# Calculated gap between filled and empty levels and maximum atomic spin moment of point defects in crystals that contain oxygen

The table that follows gathers 15 point defects in crystals that contain oxygen together with their gap between filled and empty levels and maximum atomic spin moment. The values are not measured but calculated, with HSE03 as implemented in VASP. Before these calculations, I relaxed the structures with a different method, PBEsol.

| crystal | crystal structure | defect | gap between filled and empty levels (eV) | max. spin moment of an atom (μB) |
|---|---|---|---|---|
| WMoO6 | P4cc | V-doped, cell of 32 atoms | 0.278 | 0.23 |
| SnSiO4 | P-42_1m | Nb-doped, cell of 24 atoms | 1.881 | 0.78 |
| Li3MnO2F2 | Cmmm | Pt-doped, cell of 32 atoms | 0.278 | 3.72 |
| Ca6PtO8 | Fm-3m | Li interstitial, cell of 31 atoms | 1.651 | 0.58 |
| Ba4Nb2O9 | P6_3/m | Hf-doped, cell of 30 atoms | 0.047 | 0.16 |
| Sc2ZnSnO6 | R3 | 8.33% N | 2.093 | 0.56 |
| SiO2 | P4_2/mnm | Si vacancy, cell of 23 atoms | 0.000 | 0.49 |
| Ta3VO10 | Pm | 10% N | 0.000 | 0.65 |
| LaTaO4 | P2_1/c | Ta vacancy, cell of 23 atoms | 2.015 | 0.38 |
| W3MoO12 | P4mm | 4.17% N | 0.321 | 0.42 |
| ScAlCu2O4 | P2/m | Cu-on-Al antisite, cell of 32 atoms | 0.000 | 0.76 |
| Na14Mn2O9 | P-3 | As-doped, cell of 25 atoms | 0.000 | 4.13 |
| ZrO2 | P4_2/nmc | Nb-doped, cell of 24 atoms | 1.195 | 0.85 |
| MgIn4CdO8 | F-43m | Mg-on-In antisite, cell of 28 atoms | 0.056 | 0.25 |
| TiGeO3 | – | Al-doped, sheet, cell of 30 atoms | 0.082 | 0.15 |

The maximum atomic spin moment gives little indication of the gap between filled and empty levels here. The two do not appear to be related in any clear way. Of the crystals in the table, As-doped Na14Mn2O9 has the largest maximum atomic spin moment, 4.13 μB, and Al-doped TiGeO3 the smallest, 0.15 μB.